**Calculated volume per atom and maximum atomic spin moment of crystals that contain potassium**

We look at the volume per atom and maximum atomic spin moment of 12 crystals that contain potassium. The numbers are calculated, not measured. The method is PBE+U, and the program is VASP 6.6.1. The mean atomic mass follows from the formula, not from the calculations.

```
crystal     structure  volume per atom (Å³)  max. spin moment of an atom (μB)  mean atomic mass (u)
KEuCr4As4      P4/mmm                 21.57                               6.7                 69.87
KMn2Tl2F7      I4/mmm                 17.18                               4.7                 57.56
Rb4K2Mn2O5   P4_2/mnm                 23.74                               4.4                 46.92
K2HfMn3F12       R-3m                 18.63                               4.7                 36.08
K2SrCo2F8        R-3m                 17.52                               2.8                 33.51
K6Co2O5      P4_2/mnm                 20.38                               2.5                 33.27
KVZnF6           Imma                 16.24                               1.9                 29.93
KFeCoF6          P321                 14.86                               4.4                 29.76
K2V2NiO7           P2                 17.52                               1.8                 29.23
K3Ni2F9      P6_3/mmc                 15.21                               2.3                 28.98
KTiFeF6          Imma                 16.60                               3.8                 28.53
KNa7Co2O6        C2/m                 16.04                               2.6                 25.87
```

The range of the volume per atom runs from 14.86 Å³ for KFeCoF6 to 23.74 Å³ for Rb4K2Mn2O5. The mean atomic mass and the volume per atom tend to go together. A higher mean atomic mass mostly comes with a larger volume per atom. KMn2Tl2F7 and K6Co2O5 do not fit the tendency. KMn2Tl2F7 has a higher mean atomic mass (57.56 u, against 33.27 u for K6Co2O5). Its volume per atom is smaller all the same (17.18 Å³, against 20.38 Å³). Among the crystals that contain fluorine, 7 in all, the mean volume per atom is 16.61 Å³. Among the remaining ones it is 19.85 Å³.